Crystals of three elements: band gaps

For 13 crystals of three elements, the following table gives the band gaps as calculated with rSCAN in VASP. Before these calculations, the crystal structures are relaxed with r2SCAN. The mean atomic mass in the table is not a result of the calculations but follows from the formula.

| crystal | mean atomic mass (u) | band gap (eV) |
|---|---|---|
| HfNb3O8 (Pmmm) | 48.77 | 0.000 |
| NbW3Mo2 (Amm2) | 139.39 | 0.000 |
| SrGaAg2 (R-3m) | 93.27 | 0.000 |
| Na2IrO3 (C2/m) | 47.70 | 0.000 |
| Pt4Si3Ge (Pmc2_1) | 117.15 | 0.000 |
| TaAl3Ag2 (P4mm) | 79.61 | 0.000 |
| Mg5Te3Se2 (C2/m) | 66.23 | 1.310 |
| Mg5Zn2S7 (Immm) | 34.05 | 1.338 |
| Al2PN (P-4m2) | 24.74 | 1.704 |
| Li7TaAs4 (C2/c) | 44.10 | 1.858 |
| HfTiO4 (P2_12_12) | 48.39 | 3.055 |
| ZrSi3O8 (P-4m2) | 25.29 | 5.180 |
| Si3GeO8 (P-4m2) | 23.74 | 5.546 |

The mean atomic mass and the band gap largely run against each other: a higher mean atomic mass usually comes with a smaller band gap. The tendency does not hold for Mg5Te3Se2 and Na2IrO3. With 66.23 u against 47.70 u, Mg5Te3Se2 has the higher mean atomic mass, yet its band gap is larger: 1.310 eV against 0.000 eV. With 48.77 u and 48.39 u, the mean atomic mass of HfNb3O8 and HfTiO4 is almost equal, while the band gap is 0.000 eV for HfNb3O8 and 3.055 eV for HfTiO4.